Comparing films with (010) faces that contain germanium by mean nearest-neighbour distance and surface energy

Using PET-OMat-S in UPET, we calculated the mean nearest-neighbour distance and surface energy of 16 films with (010) faces that contain germanium, and the results are collected in the table below.

\begin{tabular}{lrrrr}
\hline
crystal & crystal structure & film & mean nearest-neighbour distance (Å) & surface energy (J/m²) \\
\hline
Ge2BiSbTe5(010) & Cm & 6.2 Å & 2.805 & 0.05 \\
Cu2GeS3(010) & Cc & 11.2 Å & 2.248 & 0.36 \\
Si3Ge3SnC(010) & Cm & 3.8 Å & 2.137 & 0.68 \\
TiNbGe2(010) & Cmmm & 9.4 Å & 2.635 & 0.90 \\
PdPtGe2(010) & P2\_1/m & 7.3 Å & 2.493 & 0.99 \\
PtGe(010) & Pnma & 7.5 Å & 2.492 & 1.02 \\
PdPt5Ge3(010) & Amm2 & 11.8 Å & 2.507 & 1.16 \\
CdGeN2(010) & Pna2\_1 & 3.4 Å & 1.880 & 1.17 \\
Si4GeC(010) & Imm2 & 7.3 Å & 2.159 & 1.30 \\
Si3GeC2(010) & Cc & 15.1 Å & 1.968 & 1.32 \\
PdIrGe2(010) & Pmc2\_1 & 12.4 Å & 2.481 & 1.32 \\
NiGe(010) & Pnma & 6.9 Å & 2.345 & 1.36 \\
Ni2Ge(010) & Pnma & 7.6 Å & 2.375 & 1.57 \\
TiNbSiGe(010) & Cm & 7.2 Å & 2.602 & 1.58 \\
W3Si4Ge2(010) & Fmm2 & 20.6 Å & 2.588 & 1.60 \\
Nb2GeS(010) & Imm2 & 6.9 Å & 2.521 & 1.93 \\
\hline
\end{tabular}

The surface energy and the mean nearest-neighbour distance show no clear relation to each other here.